**The density of states near the Fermi level and mean nearest-neighbour distance of crystals that contain strontium**

This table gives calculated density of states near the Fermi level and mean nearest-neighbour distance for 14 crystals that contain strontium. The method is PBEsol, and the program is GPAW 26.7.0. Mean atomic masses are given by the formula of each crystal and are not results of the calculations.

```
crystal       structure  DOS within 0.2 eV of the Fermi level (states/eV per atom)  mean atomic mass (u)  mean nearest-neighbour distance (Å)
SrPt3O6            Cmmm                                                      0.163                    77                                 2.04
SrHfNbPbO6        F-43m                                                      0.336                    66                                 2.18
SrMn2P2           P-3m1                                                      0.685                    52                                 2.39
SrNi5            P6/mmm                                                      1.241                    64                                 2.49
RbSrFe4As4         C2/m                                                      0.796                    70                                 2.49
SrMgCuP2           P3m1                                                      0.468                    47                                 2.58
Sr2CeWS6         P4/mmm                                                      0.474                    69                                 2.63
SrGa3Pd            Cmcm                                                      0.305                    81                                 2.64
SrZn2Ge2         I4/mmm                                                      0.231                    73                                 2.71
SrHgCl3             R3c                                                      0.360                    79                                 2.87
SrPd2       cubic Laves                                                      0.483                   100                                 2.91
SrHf5              P2/m                                                      1.243                   163                                 3.05
RbSr3AsSe2       P4/mmm                                                      0.247                    83                                 3.06
Sr5Zn4Al         P4/mmm                                                      0.664                    73                                 3.32
```

- The density of states near the Fermi level ranges from 0.163 states/eV per atom for SrPt3O6 to 1.243 states/eV per atom for SrHf5.
- Sorting by density of states near the Fermi level leaves the mean atomic mass without a recognisable pattern.
- For SrNi5 and SrHf5, the densities of states near the Fermi level almost match at 1.241 states/eV per atom and 1.243 states/eV per atom, yet the mean atomic masses are clearly apart, 64 u against 163 u.